The table lists 6 crystals of the CsCl type. For each one it gives the lattice parameter a and bulk modulus. All values were calculated with r2SCAN in the unnamed code.

| crystal | a (Å) | bulk modulus (GPa) |
|---|---|---|
| GaNi | 2.878 | 176 |
| AuZn | 3.149 | 135 |
| LuPd | 3.418 | 109 |
| ScAu | 3.385 | 116 |
| RbAu | 4.097 | 16 |
| GdRh | 3.446 | 109 |

Compare the lattice parameter a and bulk modulus columns. Mostly, where the lattice parameter a is larger, the bulk modulus is lower. GaNi has the highest bulk modulus in the table, with 176 GPa. RbAu has the lowest bulk modulus, with 16 GPa.